Here we have 7 crystals that contain palladium, and the table gives their Fermi velocity and elastic constant C44 as we calculate them with AM05 in VASP.

| crystal | structure | mean Fermi velocity (×10⁵ m/s) | C44 (GPa) |
|---|---|---|---|
| In2Pd | P4/mmm | 9.8 | 16.0 |
| LiPd2Pb | Heusler | 8.0 | 47.2 |
| Au3Pd | Cu3Au type | 9.1 | 48.5 |
| LiPd2Ge | Heusler | 7.2 | 78.1 |
| LiPd2Si | Heusler | 7.7 | 85.4 |
| AuPd | CsCl type | 4.7 | 102.8 |
| CuPd | CsCl type | 3.8 | 108.2 |

The Fermi velocity runs from 3.8 ×10⁵ m/s for CuPd up to 9.8 ×10⁵ m/s for In2Pd. When the Fermi velocity goes up, the elastic constant C44 mostly goes down. One exception shows up with Au3Pd and LiPd2Pb: Au3Pd has the higher Fermi velocity (9.1 ×10⁵ m/s against 8.0 ×10⁵ m/s), and still its elastic constant C44 is higher, 48.5 GPa against 47.2 GPa.